# Crystals of space group P3m1 that contain silver, calculated c-axis Drude plasma energy and Young's modulus

Listed below are 8 crystals of space group P3m1 that contain silver with their c-axis Drude plasma energy and Young's modulus, as computed with PBEsol in the unnamed plane-wave code.

```
crystal	c-axis Drude plasma energy (eV)	Young's modulus (GPa)
InAgAu2	6.92	55.5
In3NiAg	4.53	92.3
AlCuAg2	6.96	102.7
CuAg2Ru	5.14	149.7
Al3NiAg	4.86	176.8
Al3CoAg	3.58	184.0
CuAgRhIr	5.29	218.4
AgRhIr2	5.70	293.5
```

The values show no systematic dependence of the c-axis Drude plasma energy on the Young's modulus. Of the crystals listed, AlCuAg2 has the highest c-axis Drude plasma energy (6.96 eV) and Al3CoAg the lowest (3.58 eV).